### Tabulated energy above the bulk and mean nearest-neighbour distance of single layers that contain sulfur

The following table contains calculated values of the energy above the bulk and mean nearest-neighbour distance for 9 single layers that contain sulfur. The calculations were performed in Quantum ESPRESSO with LDA.

```
crystal  energy above the bulk (J/m²)  mean nearest-neighbour distance (Å)
PtSeS                           0.404                               2.4118
PtS2                            0.349                               2.3623
NbS2                            0.259                               2.4478
MoSeS                           0.245                               2.4209
ZrSeS                           0.226                               2.5704
MoS2                            0.217                               2.3978
ZrS2                            0.214                               2.5319
WS2                             0.205                               2.3840
SiS2                            0.150                               2.2873
```

- The largest mean nearest-neighbour distance in the table belongs to ZrSeS (2.5704 Å). The smallest belongs to SiS2 (2.2873 Å).
- No clear relation between mean nearest-neighbour distance and energy above the bulk is apparent in this table.
- PtSeS and MoSeS have almost equal mean nearest-neighbour distances, 2.4118 Å and 2.4209 Å. Their energies above the bulk, however, are clearly different: 0.404 J/m² and 0.245 J/m².